**Overview of the calculated density and mean nearest-neighbour distance of crystals that contain zinc**

The density and mean nearest-neighbour distance reported here for 8 crystals that contain zinc are calculated values. They were obtained with UPET, using PET-MAD-S 1.6. The mean atomic mass is given for reference and is derived from the chemical formula alone.

| crystal | structure | density (g/cm³) | mean nearest-neighbour distance (Å) | mean atomic mass (u) |
|---|---|---|---|---|
| ZnPb3Te4 | R-3m | 7.79 | 3.14 | 149.67 |
| Mg3Zn5Te8 | Pm | 4.86 | 2.67 | 88.79 |
| ZnCd3Se4 | P3m1 | 5.47 | 2.58 | 89.81 |
| MgZn2AsP | P3m1 | 4.76 | 2.52 | 52.19 |
| MgZn4Cd3Se8 | P3m1 | 5.13 | 2.50 | 78.43 |
| ZnGeP2 | I-42d | 4.15 | 2.34 | 49.99 |
| ZnGeP2 | R3m | 4.12 | 2.31 | 49.99 |
| Na2CaZnF6 | P4/mmm | 2.97 | 2.18 | 26.54 |

The mean nearest-neighbour distance ranges from 2.18 Å for Na2CaZnF6 to 3.14 Å for ZnPb3Te4. Where the mean nearest-neighbour distance is larger, the mean atomic mass is mostly higher too. One deviation from the trend is found when Mg3Zn5Te8 is compared with ZnCd3Se4: with a larger mean nearest-neighbour distance (2.67 Å against 2.58 Å), Mg3Zn5Te8 nevertheless has a mean atomic mass that is lower (88.79 u against 89.81 u).